# Results for crystals of space group I-4m2 that contain oxygen: formation energy, mean nearest-neighbour distance and band gap

I have now computed formation energy, mean nearest-neighbour distance and band gap for 14 crystals of space group I-4m2 that contain oxygen with LDA, running CP2K, and the results are collected in the following table. Mean atomic masses follow from the formulas alone. They are not output of the calculations.

```
crystal     mean atomic mass (u)  formation energy (eV/atom)  mean nearest-neighbour distance (Å)  band gap (eV)
Y2AsPO8                       34                      -2.974                                1.723            4.4
Y2VAsO8                       36                      -2.969                                1.789            3.4
ZrGeO4                        38                      -2.743                                1.909            3.3
Y2VPO8                        32                      -3.339                                1.728            3.0
LaYV2O8                       38                      -3.287                                1.810            2.9
Si2CO2                        20                      -1.717                                1.700            2.6
VInSi2O8                      29                      -2.452                                1.687            1.1
ScVSi2O8                      23                      -2.947                                1.677            1.1
La3Ti2N3O4                    52                      -2.854                                2.123            0.9
Ti2CO2                        28                      -1.936                                1.859            0.7
Sc3Ti2N3O4                    28                      -2.582                                1.954            0.3
Ti2GeO2                       40                      -1.769                                1.957            0.0
Ti2Al3N3O4                    24                      -1.712                                1.900            0.0
Ti2SiO2                       31                      -1.721                                1.947            0.0
```

I compared Y2VAsO8 and ScVSi2O8, whose formation energy is almost the same at -2.969 eV/atom and -2.947 eV/atom. Their band gap, however, is clearly different, 3.4 eV for the first and 1.1 eV for the second. As far as I can see, the band gap tends to run against the formation energy: where the formation energy is higher, the band gap is usually smaller. I note an exception in Si2CO2 compared with Sc3Ti2N3O4: its formation energy is higher (-1.717 eV/atom versus -2.582 eV/atom), while its band gap is larger (2.6 eV versus 0.3 eV). Among the crystals that contain yttrium, 4 in all, the band gap averages 3.4 eV, against 1.0 eV for the others.

Calculations of this kind do not show whether all of these crystals can be made, and some of them exist only on paper.